# Crystals that contain tin: Debye temperature, volume per atom and Poisson's ratio

The table gives calculated Debye temperature, volume per atom and Poisson's ratio for 15 crystals that contain tin. The calculations were done in VASP 6.6.1 at the PBEsol level.

```
crystal      structure  elastic Debye temperature (K)  volume per atom (Å³)  Poisson's ratio
Ca12Si3SnO4      Im-3m                          497.3                  20.7            0.180
Si7SnC8             Pm                          958.9                  11.0            0.187
BaGaSnH           P3m1                          271.4                  23.1            0.194
Mg4SiSn         P4/mmm                          393.7                  23.2            0.223
Si10GeSn            Pm                          506.6                  21.3            0.230
Si4GeSnC2          I-4                          567.7                  15.8            0.230
WSnTe4            Imma                          147.3                  31.0            0.231
SiGe4Sn           P3m1                          323.3                  24.1            0.239
Sn4Te3Se        P4/mmm                          228.1                  30.0            0.245
SiSn             P-6m2                          314.1                  26.9            0.251
Si3SnO8             P2                          864.9                   8.7            0.265
MgSnPbTe3         P3m1                          203.2                  30.2            0.278
Sn4PbS5         I4/mmm                          268.8                  24.0            0.278
ZrGe2SnO8         C222                          468.4                  12.3            0.350
CdSnO3             R-3                          359.8                  13.1            0.358
```

Most of the time, the crystals whose volume per atom is larger are the ones whose Debye temperature is lower. One case that goes against this is Si10GeSn compared with CdSnO3. With a volume per atom of 21.3 Å³ against 13.1 Å³, Si10GeSn has the larger volume per atom, but its Debye temperature of 506.6 K is higher than the 359.8 K of CdSnO3. Likewise, for Si4GeSnC2 and ZrGe2SnO8 the volume per atom is larger for Si4GeSnC2 (15.8 Å³ against 12.3 Å³), but the Debye temperature does not go along with it: 567.7 K for Si4GeSnC2 is higher than 468.4 K for ZrGe2SnO8. The 3 crystals that contain tellurium have a mean Debye temperature of 192.9 K, compared with 482.9 K for the others.